## Density of states near the Fermi level and surface energy for a set of films that contain titanium

For 6 films that contain titanium, the density of states near the Fermi level and surface energy were calculated in the unnamed plane-wave code at the PBEsol level and are listed below.

| crystal | crystal structure | film | DOS within 0.2 eV of the Fermi level (states/eV per atom) | surface energy (J/m²) |
|---|---|---|---|---|
| HfTiB2(100) | Pmn2_1 | 4.7 Å | 0.84 | 3.18 |
| TiIrSi2(100) | Pmn2_1 | 5.9 Å | 0.62 | 1.65 |
| ZrTiSi2(100) | P2_1/m | 15.4 Å | 0.52 | 2.03 |
| TiAu4(101) | I4/m | 16.9 Å | 0.50 | 1.73 |
| Hf4TiN5(110) | I4/mmm | 8.9 Å | 0.44 | 1.68 |
| ZrTiNbN3(010) | Imm2 | 8.8 Å | 0.39 | 1.52 |

Of all entries, HfTiB2(100) has the highest density of states near the Fermi level at 0.84 states/eV per atom, while ZrTiNbN3(010) has the lowest at 0.39 states/eV per atom. As a general tendency, a higher surface energy goes with a higher density of states near the Fermi level in this table. Against the tendency, TiAu4(101) shows a higher surface energy than TiIrSi2(100) (1.73 J/m² vs. 1.65 J/m²), while its density of states near the Fermi level is lower (0.50 states/eV per atom vs. 0.62 states/eV per atom).